Crystals that contain aluminium: Poisson's ratio and Debye temperature

Each row of the table belongs to one of 8 crystals that contain aluminium and shows its Poisson's ratio and Debye temperature, as UPET calculates them with PET-OMat-S.

```
crystal      structure  Poisson's ratio  elastic Debye temperature (K)
Al4AsP3          P-43m             0.26                         489.19
Al3InP4          P-43m             0.27                         440.53
Ta3NbAl8          P3m1             0.27                         423.64
LaAl3Ni           I4mm             0.27                         373.98
Al2CoNi           Cmmm             0.32                         484.10
AlCuRu2        Heusler             0.33                         404.17
Al6NiPt3Ru2         Cm             0.34                         361.76
SrLiAl2InP4      P-42m             0.39                         240.52
```

The lowest Poisson's ratio belongs to Al4AsP3 (0.26), the highest Poisson's ratio to SrLiAl2InP4 (0.39). In most cases, a crystal with a higher Poisson's ratio shows a lower Debye temperature. The tendency does not hold for Al2CoNi and Ta3NbAl8. Although Al2CoNi has a higher Poisson's ratio (0.32 against 0.27), its Debye temperature is higher than that of Ta3NbAl8 (484.10 K against 423.64 K).